Using UPET 0.3.1 at the PET-OMat-S level, we have calculated the maximum zone-centre phonon frequency without LO shift and mean nearest-neighbour distance of 10 crystals of space group Pm that contain boron, and the table below sets them side by side.

```
crystal     max. phonon at Γ, no LO shift (cm⁻¹)  mean nearest-neighbour distance (Å)
Y4Sc2InBN8                               1651.58                                 2.06
Al3In2B3N8                               1049.20                                 1.70
AlGaB2N4                                 1027.87                                 1.65
In3BN4                                   1008.97                                 1.87
Al2BAsN4                                 1004.00                                 1.76
AlFe3AuB7                                 828.67                                 1.92
In3BP4                                    651.75                                 2.28
In5BSbAs4P                                556.52                                 2.48
In3BAs4                                   556.01                                 2.39
In3BSb4                                   494.51                                 2.59
```

The table suggests that the maximum zone-centre phonon frequency without LO shift generally runs against the mean nearest-neighbour distance: crystals whose mean nearest-neighbour distance is larger mostly have a maximum zone-centre phonon frequency without LO shift that is lower. Looking closely, Y4Sc2InBN8 and Al2BAsN4 do not fit the pattern. The mean nearest-neighbour distance is 2.06 Å for Y4Sc2InBN8 and 1.76 Å for Al2BAsN4, while the maximum zone-centre phonon frequency without LO shift is 1651.58 cm⁻¹ for Y4Sc2InBN8 and 1004.00 cm⁻¹ for Al2BAsN4, so the maximum zone-centre phonon frequency without LO shift of Y4Sc2InBN8 is higher. The mean nearest-neighbour distance is largest for In3BSb4, where it reaches 2.59 Å, and smallest for AlGaB2N4, where it comes to 1.65 Å.